### Net spin moment per atom, degree of spin polarisation near the Fermi level and density of states near the Fermi level of crystals of space group P4/mmm

The table below lists the net spin moment per atom, degree of spin polarisation near the Fermi level and density of states near the Fermi level of 9 crystals of space group P4/mmm, as calculated with r2SCAN in the unnamed plane-wave code.

| crystal | net moment per atom (μB) | degree of spin polarisation (%) | DOS within 0.2 eV of the Fermi level (states/eV per atom) |
|---|---|---|---|
| FePd | 1.746 | 59.1 | 0.608 |
| Mn5Al4Ga | 1.607 | 38.4 | 0.545 |
| TiCo6AgC2 | 0.591 | 18.1 | 0.451 |
| Gd4BiSbC4 | 2.797 | 3.3 | 0.318 |
| Ca2Cr2O5 | 0.667 | 99.8 | 0.290 |
| CaYFe2O5 | 0.938 | 62.8 | 0.245 |
| Ba2ZrRuO6 | 0.212 | 84.7 | 0.203 |
| Ba2HfRuO6 | 0.212 | 85.5 | 0.195 |
| Ba2TiRuO6 | 0.203 | 83.6 | 0.144 |

For most pairs of crystals in the table, the one whose net spin moment per atom is larger also has the higher density of states near the Fermi level. One exception is Gd4BiSbC4 compared with Mn5Al4Ga. Although the net spin moment per atom of Gd4BiSbC4 is larger, at 2.797 μB against 1.607 μB, its density of states near the Fermi level of 0.318 states/eV per atom is lower than the 0.545 states/eV per atom of Mn5Al4Ga. Likewise, CaYFe2O5 has a larger net spin moment per atom than TiCo6AgC2 (0.938 μB against 0.591 μB), and still the density of states near the Fermi level of CaYFe2O5 is lower, with 0.245 states/eV per atom compared with 0.451 states/eV per atom. Of the crystals in the table, Gd4BiSbC4 has the largest net spin moment per atom, at 2.797 μB, and Ba2TiRuO6 the smallest net spin moment per atom, at 0.203 μB. Averaged over the 5 crystals that contain oxygen, the net spin moment per atom is 0.446 μB. For the rest of the table the mean is 1.685 μB.